Calculated density of states near the Fermi level and work function of films that contain platinum

Each row of the table is one of 10 films that contain platinum, and the columns give its density of states near the Fermi level and work function. The numbers were calculated in the unnamed plane-wave code with HSE06. All crystal structures were first relaxed with r2SCAN, and the calculations were then done on those structures.

| crystal | crystal structure | film | DOS within 0.2 eV of the Fermi level (states/eV per atom) | work function (eV) |
|---|---|---|---|---|
| Sc4GaPt3(11-20) | R-3m | 6.9 Å | 0.4 | 3.71 |
| Al2Pt(311) | antifluorite | 7.1 Å | 0.4 | 4.47 |
| AlCu3Pt4(100) | I4/mmm | 5.9 Å | 0.2 | 5.02 |
| Fe3Pt(311) | Cu3Au type | 5.5 Å | 0.3 | 4.17 |
| Ta8Pt(100) | I4/mmm | 4.8 Å | 0.7 | 3.68 |
| BaPt4Si4(100) | I4/m | 16.9 Å | 0.2 | 4.13 |
| CoPt3(111) | Cu3Au type | 8.8 Å | 0.5 | 5.19 |
| Pt5Rh(110) | P4/mmm | 5.8 Å | 1.0 | 5.69 |
| Mg2TaPt3(101) | P4/mmm | 11.1 Å | 0.4 | 4.20 |
| InPt3(311) | Cu3Au type | 7.2 Å | 0.5 | 4.90 |

The density of states near the Fermi level and the work function do not follow each other in any clear way here.